Here we have 9 crystals of space group P3m1, and the table gives their minimum direct gaps as we calculate them with rev-vdW-DF2 in Quantum ESPRESSO 7.5. We work out the mean atomic mass from the formula, so it isn't a result of the calculations.

```
crystal	mean atomic mass (u)	minimum direct gap (eV)
WMo2O6	52.4	1.280
WMo2S6	63.1	1.530
MgPbS2	73.9	1.571
SiPbP2	74.3	0.755
Pt2Sn2SeS7	77.6	1.235
PtSnSe2S2	89.3	1.100
Hf3Se2S4	91.3	1.283
WMo2Se6	94.4	1.314
AgBiS2	95.2	1.549
```

Knowing the mean atomic mass of a crystal here tells us little about its minimum direct gap. WMo2O6 1.280 eV, WMo2S6 1.530 eV, WMo2Se6 1.314 eV: we swap one element down its group, but the minimum direct gap doesn't move in one direction all the way. We get a mean minimum direct gap of 1.378 eV for the 6 crystals that contain sulfur and 1.116 eV for all the others.